## Calculated gap between filled and empty levels and maximum atomic spin moment of point defects in crystals that contain sulfur

For each of 8 point defects in crystals that contain sulfur, the table gives gap between filled and empty levels and maximum atomic spin moment. Values are results of HSE06@PBE calculations carried out with GPAW 26.7.0. The calculations were performed on structures previously relaxed with PBE+D3(BJ).

\begin{tabular}{lrrrr}
\hline
crystal & crystal structure & defect & gap between filled and empty levels (eV) & max. spin moment of an atom (μB) \\
\hline
SiS2 & Ibam & Sb-doped, cell of 36 atoms & 1.500 & 0.287 \\
ZrSnS4 & P3m1 & N-doped, cell of 36 atoms & 1.230 & 0.265 \\
PtSn2S6 & P-3m1 & N-doped, cell of 36 atoms & 1.207 & 0.286 \\
Se2S7 & P1 & 12.5\% As & 1.159 & 0.235 \\
BiSCl & Pnma & Ge-doped, cell of 24 atoms & 1.002 & 0.162 \\
NbSeSBr2 & C2/m & P-doped, cell of 30 atoms & 0.983 & 0.302 \\
Ga3InSe2S2 & P3m1 & S-on-In antisite, cell of 32 atoms & 0.925 & 0.294 \\
SeS2 & C2 & Li interstitial, cell of 25 atoms & 0.798 & 0.195 \\
\hline
\end{tabular}

At the upper end of the maximum atomic spin moment range is P-doped NbSeSBr2 with 0.302 μB. At the lower end is Ge-doped BiSCl with 0.162 μB. Within this set, the gap between filled and empty levels does not follow the maximum atomic spin moment in any evident way.